The table lists density and volume per atom for 11 elemental crystals, calculated with r2SCAN+D4 in VASP.

| crystal | density (g/cm³) | volume per atom (Å³) |
|---|---|---|
| B (Pmmn) | 2.07 | 8.7 |
| Pt (fcc) | 21.31 | 15.2 |
| P (R-3m) | 3.27 | 15.7 |
| Au (fcc) | 19.35 | 16.9 |
| Ti (P6/mmm) | 4.67 | 17.0 |
| Ag (fcc) | 10.52 | 17.0 |
| W (Pm-3m) | 16.86 | 18.1 |
| Ge (diamond) | 5.33 | 22.6 |
| Sn (bcc) | 7.46 | 26.4 |
| I (bcc) | 5.97 | 35.3 |
| Ca (Pm-3m) | 1.59 | 41.9 |

Of the crystals listed, Pt has the highest density (21.31 g/cm³) and Ca the lowest density (1.59 g/cm³). The volume per atom and the density show no clear relation in this table. The density in g/cm³ is 1.6605 times the mean atomic mass in u divided by the volume per atom in Å³. With almost equal volume per atom, 16.9 Å³ for Au and 17.0 Å³ for Ag, the two differ clearly in density: 19.35 g/cm³ against 10.52 g/cm³.